Calculated band gap, effective hole mass, formation energy and effective electron mass of crystals that contain tin

This section reports the band gap, effective hole mass, formation energy and effective electron mass of 7 crystals that contain tin. The values were calculated with the unnamed code, using r2SCAN+rVV10. No statement on the synthesis of these crystals is implied by the calculations, and a number of them are hypothetical.

```json
[
  {"crystal": "SnPbF4 (P4/nmm)", "band gap (eV)": 3.63, "hole mass (mₑ)": 2.248, "formation energy (eV/atom)": -2.531, "electron mass (mₑ)": 0.646},
  {"crystal": "SiSn2PbO8 (Cmmm)", "band gap (eV)": 0.93, "hole mass (mₑ)": 1.672, "formation energy (eV/atom)": -1.887, "electron mass (mₑ)": 0.204},
  {"crystal": "Sn3I5Br (P3m1)", "band gap (eV)": 1.87, "hole mass (mₑ)": 1.344, "formation energy (eV/atom)": -0.826, "electron mass (mₑ)": 0.460},
  {"crystal": "PtSnS4 (P2/m)", "band gap (eV)": 1.22, "hole mass (mₑ)": 0.883, "formation energy (eV/atom)": -0.576, "electron mass (mₑ)": 0.510},
  {"crystal": "Zr3SnPb2O9 (P-3m1)", "band gap (eV)": 2.58, "hole mass (mₑ)": 0.514, "formation energy (eV/atom)": -2.654, "electron mass (mₑ)": 0.307},
  {"crystal": "SnPbAs2 (R3m)", "band gap (eV)": 0.49, "hole mass (mₑ)": 0.391, "formation energy (eV/atom)": -0.002, "electron mass (mₑ)": 0.368},
  {"crystal": "HgSnPb4S6 (P-3m1)", "band gap (eV)": 0.48, "hole mass (mₑ)": 0.284, "formation energy (eV/atom)": -0.590, "electron mass (mₑ)": 0.183}
]
```

In general, the formation energy is lower where the band gap is larger. This does not hold for SnPbF4 compared with Zr3SnPb2O9. With a larger band gap, 3.63 eV versus 2.58 eV, SnPbF4 nonetheless has a higher formation energy, -2.531 eV/atom versus -2.654 eV/atom. The band gaps range from 0.48 eV for HgSnPb4S6 to 3.63 eV for SnPbF4.